Here we look at 6 crystals that contain tellurium. Their mean nearest-neighbour distance and density of states near the Fermi level, given in the table, come from calculations with RPBE carried out in VASP.

```json
[
  {"crystal": "PdTe2 (CdI2 type)", "mean nearest-neighbour distance (Å)": 2.7507, "DOS within 0.2 eV of the Fermi level (states/eV per atom)": 0.50},
  {"crystal": "Zr6FeTe2 (P-62m)", "mean nearest-neighbour distance (Å)": 2.8328, "DOS within 0.2 eV of the Fermi level (states/eV per atom)": 0.85},
  {"crystal": "Zr6NiTe2 (P-62m)", "mean nearest-neighbour distance (Å)": 2.8455, "DOS within 0.2 eV of the Fermi level (states/eV per atom)": 0.63},
  {"crystal": "HfWTe8 (P422)", "mean nearest-neighbour distance (Å)": 2.8871, "DOS within 0.2 eV of the Fermi level (states/eV per atom)": 0.34},
  {"crystal": "GaInTe2 (P4/mmm)", "mean nearest-neighbour distance (Å)": 3.0849, "DOS within 0.2 eV of the Fermi level (states/eV per atom)": 0.49},
  {"crystal": "CdTe (rock salt)", "mean nearest-neighbour distance (Å)": 3.1081, "DOS within 0.2 eV of the Fermi level (states/eV per atom)": 0.43}
]
```

Broadly speaking, the crystals with a larger mean nearest-neighbour distance are those with a lower density of states near the Fermi level, though the link is a tendency rather than a rule. A case that runs against it is Zr6FeTe2, whose mean nearest-neighbour distance of 2.8328 Å exceeds the 2.7507 Å of PdTe2, while its density of states near the Fermi level of 0.85 states/eV per atom is higher than the value for PdTe2, 0.50 states/eV per atom.

Of all the crystals in the table, CdTe has the largest mean nearest-neighbour distance, 3.1081 Å, and PdTe2 the smallest, 2.7507 Å. Although the mean nearest-neighbour distance of Zr6FeTe2 (2.8328 Å) is close to that of Zr6NiTe2 (2.8455 Å), the two crystals differ clearly in density of states near the Fermi level, with 0.85 states/eV per atom and 0.63 states/eV per atom.